# Crystals that contain silicon: density and maximum atomic spin moment

I calculated the density and maximum atomic spin moment of 6 crystals that contain silicon with PBE in VASP, and the table below lists the results.

<table>
<tr><th>crystal</th><th>structure</th><th>density (g/cm³)</th><th>max. spin moment of an atom (μB)</th></tr>
<tr><td>VW3Si5</td><td>Imm2</td><td>9.8</td><td>0.8</td></tr>
<tr><td>FeAuSi2</td><td>Pmn2_1</td><td>8.9</td><td>1.1</td></tr>
<tr><td>CrMoSiGe</td><td>P2_1</td><td>7.3</td><td>1.4</td></tr>
<tr><td>FeSi</td><td>rock salt</td><td>5.3</td><td>1.4</td></tr>
<tr><td>SmZnSi</td><td>P4/nmm</td><td>6.4</td><td>5.5</td></tr>
<tr><td>TbRhSi3</td><td>I4mm</td><td>6.7</td><td>5.7</td></tr>
</table>

The maximum atomic spin moment and the density tend to move in opposite directions in this table, although a few rows break the pattern. Compare TbRhSi3 and FeSi. The maximum atomic spin moment of TbRhSi3 is larger (5.7 μB against 1.4 μB), and still its density is higher (6.7 g/cm³ against 5.3 g/cm³).